Computed defect formation energy, maximum shift of a host atom and outward shift of the neighbours for selenium vacancies

Calculations with PET-OMat-S in UPET 0.3.1 provided the defect formation energy, maximum shift of a host atom and outward shift of the neighbours of 8 selenium vacancies, which are listed in the table below.

```
crystal     crystal structure                                                                  defect  defect formation energy (eV)  max. shift of a host atom (Å)  mean outward shift of neighbours (Å)
As2Se3                      –                       Se vacancy (site 1 of 3), sheet, cell of 29 atoms                           0.9                          0.679                                  -0.2
Tl3AsSe2S                  Cm                                            Se vacancy, cell of 27 atoms                           1.3                          0.533                                   0.0
ZnCd2SeS2               I-4m2                                            Se vacancy, cell of 29 atoms                           2.5                          0.390                                  -0.4
Nb3ReSe8                    –                       Se vacancy (site 3 of 4), sheet, cell of 35 atoms                           2.6                          0.088                                   0.0
MgZn3Se2S2               P3m1                    Se vacancy (next to 3 Mg and 1 Zn), cell of 31 atoms                           3.5                          0.345                                  -0.2
MgZnSe2                   R3m                    Se vacancy (next to 3 Mg and 1 Zn), cell of 27 atoms                           3.6                          0.569                                  -0.3
Mg6TeSe3S2               P3m1                              Se vacancy (site 3 of 3), cell of 47 atoms                           4.1                          0.322                                  -0.2
SrMgSe2                  R-3m  Se vacancy, −1.5% biaxial strain in the (0001) plane, cell of 27 atoms                           4.3                          0.061                                  -0.1
```

The table shows a tendency for the defect formation energy to be lower in crystals whose maximum shift of a host atom is larger. The trend does not hold for the Se vacancy in MgZnSe2 and the Se vacancy in ZnCd2SeS2. Although the maximum shift of a host atom of the Se vacancy in MgZnSe2 is larger, at 0.569 Å compared with 0.390 Å, its defect formation energy is higher: 3.6 eV against 2.5 eV. The 4 crystals that contain magnesium have a mean defect formation energy of 3.9 eV, while the others average 1.8 eV. Each defect is neutral. Its energy is taken for atoms exchanged with the pure elements.